The maximum zone-centre phonon frequency without LO shift, volume per atom and minimum optical phonon frequency of crystals that contain ruthenium from calculation

We calculated the maximum zone-centre phonon frequency without LO shift, volume per atom and minimum optical phonon frequency of 8 crystals that contain ruthenium with r2SCAN, using VASP, and collected the results in the table below.

| crystal | max. phonon at Γ, no LO shift (cm⁻¹) | volume per atom (Å³) | min. optical phonon at Γ (cm⁻¹) |
|---|---|---|---|
| V2RuMo (Heusler) | 255 | 13.8 | 200 |
| Ru2SiAs (Heusler) | 262 | 13.4 | 155 |
| Ru2SiGe (Heusler) | 271 | 13.1 | 183 |
| RuSbAs (Pmn2_1) | 280 | 19.1 | 100 |
| MnAlRu2 (Heusler) | 341 | 13.2 | 229 |
| LaRuSi (P4/nmm) | 352 | 21.6 | 98 |
| NbAlCoRu (P4mm) | 386 | 13.8 | 161 |
| NiRuSi4 (P4/mmm) | 396 | 13.9 | 132 |

The largest volume per atom in the table was found for LaRuSi, at 21.6 Å³, and the smallest for Ru2SiGe, at 13.1 Å³. Crystals with a higher minimum optical phonon frequency mostly showed a smaller volume per atom. The tendency did not hold for V2RuMo compared with Ru2SiAs: with a higher minimum optical phonon frequency (200 cm⁻¹ against 155 cm⁻¹), V2RuMo had a larger volume per atom, 13.8 Å³ against 13.4 Å³.